## Comparing minimum direct gaps across crystals of three elements

For 15 crystals of three elements, we compute the minimum direct gaps with SCAN, using VASP, and collect the results in the table below. Before these calculations, we relax the crystal structures with r2SCAN. Unlike the other columns, the mean atomic mass is not a calculated result but follows from the formula.

```
crystal             minimum direct gap (eV)  mean atomic mass (u)
Cu3AgI4 (P-43m)                        1.42                 100.8
Rb3Ag3As2 (R-3m)                       1.62                  91.2
AlIn5As6 (P3m1)                        0.16                  87.6
Na3Ag3As2 (R-3m)                       0.71                  67.8
Mg2PbS3 (P-3m1)                        2.42                  58.7
Zn2CdS3 (I-4m2)                        2.07                  56.6
NaLiSe2 (P6_3/mmc)                     0.88                  47.0
Sr2TiO4 (I4/mmm)                       2.62                  41.0
Zr3TiO8 (Pmm2)                         3.17                  37.5
Zr2TiO6 (I4/mmm)                       1.87                  36.3
InPO4 (Pnma)                           3.75                  35.0
TiGeO4 (I-4m2)                         3.08                  30.7
Si2GeO6 (C222)                         5.31                  25.0
Si3GeO8 (P2/m)                         4.70                  23.7
NaHO (P2_1/m)                          3.63                  13.3
```

The minimum direct gap and the mean atomic mass mostly move in opposite directions: a larger minimum direct gap usually comes with a lower mean atomic mass. The trend breaks for Cu3AgI4 and AlIn5As6. Although the minimum direct gap of Cu3AgI4 is larger (1.42 eV, compared with 0.16 eV for AlIn5As6), the mean atomic mass of Cu3AgI4 is higher (100.8 u, compared with 87.6 u).